**Calculated values of degree of spin polarisation near the Fermi level, net spin moment per atom and mean nearest-neighbour distance across crystals that contain silicon**

Using VASP at the PBE level, we calculated the degree of spin polarisation near the Fermi level, net spin moment per atom and mean nearest-neighbour distance of 11 crystals that contain silicon. The results are tabulated below.

| crystal | degree of spin polarisation (%) | net moment per atom (μB) | mean nearest-neighbour distance (Å) |
|---|---|---|---|
| MnCo2Si (Heusler) | 99.8 | 1.250 | 2.4362 |
| MnRu2Si (Heusler) | 95.2 | 0.753 | 2.5564 |
| SmPtSi3 (I4mm) | 83.4 | 1.124 | 2.5600 |
| LaPrAl2Si2 (Imm2) | 75.7 | 0.386 | 2.7145 |
| MnAgSi (half-Heusler) | 65.4 | 1.335 | 2.6015 |
| NdAuIrSi3 (P-6m2) | 61.1 | 0.569 | 2.6568 |
| VSi2BiS2 (P4mm) | 51.2 | 0.160 | 2.5773 |
| VIrSi (P-62m) | 34.4 | 0.447 | 2.4489 |
| TiVCoSi2 (I-4m2) | 32.1 | 0.444 | 2.4341 |
| VSi4C5 (R3m) | 23.0 | 0.059 | 1.9000 |
| PdRu4Si (P-6m2) | 5.7 | 0.287 | 2.5210 |

Of the crystals listed, MnCo2Si has the highest degree of spin polarisation near the Fermi level (99.8 %) and PdRu4Si the lowest (5.7 %). As a rule, though not in every case, the degree of spin polarisation near the Fermi level is higher where the net spin moment per atom is larger.

The tendency does not hold for MnAgSi and MnRu2Si. The net spin moment per atom is 1.335 μB for MnAgSi and 0.753 μB for MnRu2Si, while the degree of spin polarisation near the Fermi level is 65.4 % and 95.2 % respectively, so the degree of spin polarisation near the Fermi level of MnAgSi is lower. The 3 crystals that contain manganese have a mean degree of spin polarisation near the Fermi level of 86.8 %, compared with 45.8 % for the rest.